# Crystals that contain chromium: volume per atom and degree of spin polarisation near the Fermi level

For each of 10 crystals that contain chromium, the table shows the volume per atom and degree of spin polarisation near the Fermi level. These are calculated values (r2SCAN, VASP 6.6.1).

\begin{tabular}{lrr}
\hline
crystal & volume per atom (Å³) & degree of spin polarisation (\%) \\
\hline
Cr2AlN (P6\_3/mmc) & 11.65 & 3.9 \\
NbCrSi3C5 (P3m1) & 11.30 & 17.2 \\
Hf4CrN5 (I4/m) & 11.15 & 22.4 \\
Ti3CrCN3 (Cm) & 9.51 & 31.1 \\
CaCrO2 (P4/mmm) & 12.10 & 63.7 \\
CrCo2Se4 (C2/m) & 17.62 & 90.8 \\
Ca2Cr2O5 (P4/mmm) & 11.90 & 99.9 \\
CrPbO3 (cubic perovskite) & 11.46 & 99.9 \\
Y3CrO6 (P-62m) & 16.92 & 100.0 \\
CrO2 (P4\_2/mnm) & 9.50 & 100.0 \\
\hline
\end{tabular}

Knowing the volume per atom of a crystal in this table says little about its degree of spin polarisation near the Fermi level. The 3 crystals that contain nitrogen have a mean degree of spin polarisation near the Fermi level of 19.1 %, the rest one of 81.6 %.